Calculations with PBE+D3, performed in CP2K, provide the formation energy, minimum direct gap and mean nearest-neighbour distance of the 13 crystals of three elements gathered in the following table.

\begin{tabular}{lrrr}
\hline
crystal & formation energy (eV/atom) & minimum direct gap (eV) & mean nearest-neighbour distance (Å) \\
\hline
SiSnC2 (P6\_3mc) & 0.466 & 2.98 & 1.957 \\
ZnCd4Te5 (Imm2) & -0.537 & 0.68 & 2.762 \\
GaInS2 (P-3m1) & -0.663 & 0.91 & 2.454 \\
GaInS2 (P6\_3mc) & -0.682 & 0.81 & 2.450 \\
MgZnSe2 (Cmmm) & -0.889 & 1.71 & 2.488 \\
MgZnSe2 (Cm) & -0.945 & 1.72 & 2.494 \\
Bi2SO2 (I4/mmm) & -0.977 & 1.48 & 2.517 \\
AlNO4 (I-4) & -1.022 & 6.31 & 1.452 \\
NaAgCl2 (R-3m) & -1.250 & 2.54 & 2.800 \\
K4HBr3 (P4/mmm) & -1.528 & 3.64 & 3.076 \\
NaLaS2 (I4\_1/amd) & -2.016 & 2.30 & 2.877 \\
MgSiO3 (Imm2) & -2.611 & 4.24 & 1.827 \\
MgZnF4 (Cmmm) & -2.883 & 4.75 & 2.030 \\
\hline
\end{tabular}

The formation energy and the minimum direct gap broadly move in opposite directions: where the formation energy is higher, the minimum direct gap is usually smaller. An example of an exception is provided by SiSnC2 and Bi2SO2. The formation energy is higher for SiSnC2 (0.466 eV/atom) than for Bi2SO2 (-0.977 eV/atom), but the minimum direct gap is larger for SiSnC2, at 2.98 eV against 1.48 eV.